Using GPAW with PBE, the densities of states at the Fermi level were calculated for 19 crystals that contain silicon, and the results are gathered in the table. Only the mean atomic mass is not computed here. It is fixed by the formula of each crystal.

```json
[
  {"crystal": "SiSnPbC (P3m1)", "DOS at the Fermi level (states/eV per atom)": 0.32, "mean atomic mass (u)": 92},
  {"crystal": "NbSi2 (Fddd)", "DOS at the Fermi level (states/eV per atom)": 0.32, "mean atomic mass (u)": 50},
  {"crystal": "LaInPtSi2 (Pmm2)", "DOS at the Fermi level (states/eV per atom)": 0.37, "mean atomic mass (u)": 101},
  {"crystal": "Si7C (P3m1)", "DOS at the Fermi level (states/eV per atom)": 0.09, "mean atomic mass (u)": 26},
  {"crystal": "Si2Pb (C2/m)", "DOS at the Fermi level (states/eV per atom)": 0.07, "mean atomic mass (u)": 88},
  {"crystal": "TiIrSi2 (Pmn2_1)", "DOS at the Fermi level (states/eV per atom)": 0.60, "mean atomic mass (u)": 74},
  {"crystal": "ZrSiSnC (P3m1)", "DOS at the Fermi level (states/eV per atom)": 0.58, "mean atomic mass (u)": 63},
  {"crystal": "Si3C (R3m)", "DOS at the Fermi level (states/eV per atom)": 0.18, "mean atomic mass (u)": 24},
  {"crystal": "Si2C (C2/m)", "DOS at the Fermi level (states/eV per atom)": 0.20, "mean atomic mass (u)": 23},
  {"crystal": "HfSiSnC (P3m1)", "DOS at the Fermi level (states/eV per atom)": 0.68, "mean atomic mass (u)": 84},
  {"crystal": "ZrTiSi4 (Amm2)", "DOS at the Fermi level (states/eV per atom)": 0.20, "mean atomic mass (u)": 42},
  {"crystal": "VMoSi2 (Cmmm)", "DOS at the Fermi level (states/eV per atom)": 0.76, "mean atomic mass (u)": 51},
  {"crystal": "ZrVSi2 (Cmmm)", "DOS at the Fermi level (states/eV per atom)": 0.53, "mean atomic mass (u)": 50},
  {"crystal": "ZrSi2 (Fddd)", "DOS at the Fermi level (states/eV per atom)": 0.34, "mean atomic mass (u)": 49},
  {"crystal": "Si2Ge3Sn2C (Fmm2)", "DOS at the Fermi level (states/eV per atom)": 0.02, "mean atomic mass (u)": 65},
  {"crystal": "Zn2FeRu3Si2 (I4mm)", "DOS at the Fermi level (states/eV per atom)": 0.81, "mean atomic mass (u)": 68},
  {"crystal": "Si2Ge3Pb2C (Fmm2)", "DOS at the Fermi level (states/eV per atom)": 0.35, "mean atomic mass (u)": 88},
  {"crystal": "CoSi2 (fluorite)", "DOS at the Fermi level (states/eV per atom)": 0.35, "mean atomic mass (u)": 38},
  {"crystal": "Fe4Si3Ge (R3)", "DOS at the Fermi level (states/eV per atom)": 0.98, "mean atomic mass (u)": 48}
]
```

The density of states at the Fermi level spans from 0.02 states/eV per atom for Si2Ge3Sn2C up to 0.98 states/eV per atom for Fe4Si3Ge. We find no consistent pattern linking the density of states at the Fermi level to the mean atomic mass in this table.